Calculated ionisation energy and band gap of films that contain germanium

Listed below are the ionisation energy and band gap of 12 films that contain germanium, as calculated with HSE06@PBE using GPAW. The structures used here were obtained from a previous relaxation with r2SCAN.

```
crystal          crystal structure             film  ionisation energy (eV)  band gap (eV)
SiGe4(100)                    C2/m  5.7 Å, H-capped                   5.390           2.47
SiGe3(100)                    C2/m  6.5 Å, H-capped                   4.972           1.76
MgGeN2(11-20)                  R3m            6.4 Å                   5.941           2.17
SiGe2(101)                I4_1/amd  7.7 Å, H-capped                   4.875           1.91
GeO2(001)                   rutile            7.2 Å                   8.332           2.32
GeSnTe2(010)                    Cm           10.7 Å                   4.927           0.94
GeTe(11-20)                    R3m            4.2 Å                   4.889           1.03
Ge2TeSe(010)                    Cm            6.1 Å                   5.314           1.19
GeSnTeSe(11-20)                R3m            6.3 Å                   5.018           0.97
SiGeO4(010)                   Cmmm            9.2 Å                   8.872           4.05
SiGe(110)              zinc blende  4.0 Å, H-capped                   5.392           2.93
Si4GeSn(010)                  Imm2  6.0 Å, H-capped                   4.454           1.59
```

In general, a larger band gap is accompanied by a higher ionisation energy. An exception to this trend is SiGe2(101): its band gap is larger than that of GeSnTeSe(11-20) (1.91 eV vs 0.97 eV), yet its ionisation energy is lower (4.875 eV vs 5.018 eV).